Reading a table of crystals of space group P6_3mc: elastic constant C12 and volume per atom

For this exercise we take 15 crystals of space group P6_3mc and tabulate their elastic constant C12 and volume per atom. Every value was calculated with MACE-MPA-0, using MACE.

| crystal | C12 (GPa) | volume per atom (Å³) |
|---|---|---|
| Li6MgO4 | 82.0 | 9.391 |
| VGaC2 | 137.7 | 12.076 |
| CrAlWC | 144.8 | 12.407 |
| BaIn2SbP | 24.3 | 32.958 |
| ZnS | 56.4 | 20.236 |
| MgIn2SbP | 30.0 | 26.858 |
| MoSiC2 | 78.3 | 11.637 |
| ZnHg3S4 | 43.4 | 25.111 |
| CaIn2SbP | 23.2 | 29.192 |
| NbAlWC | 145.9 | 13.813 |
| TiMoSiC | 116.0 | 12.774 |
| SnC | 108.3 | 16.150 |
| SrIn2SbP | 22.9 | 30.966 |
| VAlC2 | 161.8 | 11.781 |
| La7Co3 | 33.9 | 27.835 |

The volume per atom and the elastic constant C12 broadly move in opposite directions: the crystals with a larger volume per atom are, for the most part, those with a lower elastic constant C12. This does not hold for every pair. Although the volume per atom of NbAlWC (13.813 Å³) is larger than that of Li6MgO4 (9.391 Å³), the elastic constant C12 of NbAlWC is higher: 145.9 GPa against 82.0 GPa. Going down the group, the elastic constant C12 does not change monotonically: MgIn2SbP 30.0 GPa, CaIn2SbP 23.2 GPa, SrIn2SbP 22.9 GPa, BaIn2SbP 24.3 GPa.